Calculations with r2SCANh in VASP provide the minimum direct gaps of the 15 crystals that contain sulfur gathered in the table below. The structures used here were not relaxed with the same method. They had been relaxed with PBEsol first. The mean atomic mass is not a calculated result. It follows directly from the formula. These results say nothing about whether each crystal can be made. A few of them are known only on paper.

\begin{tabular}{lrr}
\hline
crystal & mean atomic mass (u) & minimum direct gap (eV) \\
\hline
PbPS3 (P2\_1/c) & 66.87 & 3.26 \\
Pb2SeSO6 (Pm) & 62.14 & 4.13 \\
CsLiS (P6\_3/mmc) & 57.30 & 3.49 \\
RbLiS (P6\_3/mmc) & 41.49 & 3.66 \\
ZnCdCu4Sn2S8 (P-42m) & 57.87 & 0.99 \\
ZnS (P6\_3mc) & 48.72 & 3.53 \\
Au2BiS3 (P2\_1/c) & 116.52 & 1.37 \\
Zn2Pb2TeSe2S (P3m1) & 107.85 & 1.95 \\
MgCdCu4Sn2S8 (P-42m) & 55.30 & 1.14 \\
CaS (rock salt) & 36.07 & 4.26 \\
Mg2Hg2SeS3 (P3m1) & 78.12 & 1.06 \\
CdS (wurtzite) & 72.23 & 2.29 \\
MgScS2I (I-4m2) & 52.06 & 3.24 \\
Sr2SeSO6 (Pm) & 38.23 & 5.03 \\
Zn2Hg2SeS3 (P3m1) & 88.39 & 0.70 \\
\hline
\end{tabular}

Now compare minimum direct gap and mean atomic mass. Crystals with a larger minimum direct gap mostly have a lower mean atomic mass. This is a tendency, not a strict rule. Here is a case that breaks the rule. PbPS3 has a minimum direct gap of 3.26 eV, MgCdCu4Sn2S8 one of 1.14 eV. So the minimum direct gap is larger for PbPS3. Its mean atomic mass is 66.87 u, though, and that is higher than 55.30 u for MgCdCu4Sn2S8. Now group the crystals. Take the 3 that contain cadmium. Their minimum direct gap averages 1.47 eV. For the rest, the average is 2.97 eV. Which crystal has the largest minimum direct gap? It is Sr2SeSO6, at 5.03 eV. The smallest belongs to Zn2Hg2SeS3, at 0.70 eV.